Values of minimum direct gaps calculated for crystals of space group Pm-3m

The minimum direct gaps reported here for 11 crystals of space group Pm-3m are calculated values. They were obtained with FLEUR, using PBE. All calculations were performed on structures previously relaxed with PBEsol. The column for the mean atomic mass contains no calculated results, since this quantity is determined by the formula.

| crystal | minimum direct gap (eV) | mean atomic mass (u) |
|---|---|---|
| Ca3SbN | 0.4 | 51.20 |
| Sr3PN | 0.5 | 61.57 |
| GaAl3N4 | 2.0 | 25.84 |
| Sc3InN4 | 0.7 | 38.21 |
| Mg3NCl3 | 2.5 | 27.61 |
| Mg3ZnO4 | 3.5 | 25.29 |
| Mg3TeC | 0.8 | 42.51 |
| K3TeF | 2.6 | 52.78 |
| Ca3SbAs | 0.5 | 63.38 |
| Li3ClO | 4.9 | 14.45 |
| Mg3SbH3 | 1.6 | 28.24 |

With 4.9 eV, Li3ClO has the largest minimum direct gap of all crystals in the table, whereas the minimum direct gap of Ca3SbN is smallest, at 0.4 eV. In general, a larger minimum direct gap is accompanied by a lower mean atomic mass. Counter to this tendency, the mean atomic mass of K3TeF (52.78 u) is higher than that of Sc3InN4 (38.21 u), even though the minimum direct gap of K3TeF is larger (2.6 eV vs 0.7 eV). Averaged over the 3 crystals that contain antimony, the minimum direct gap is 0.8 eV. For the other crystals, the average is 2.2 eV.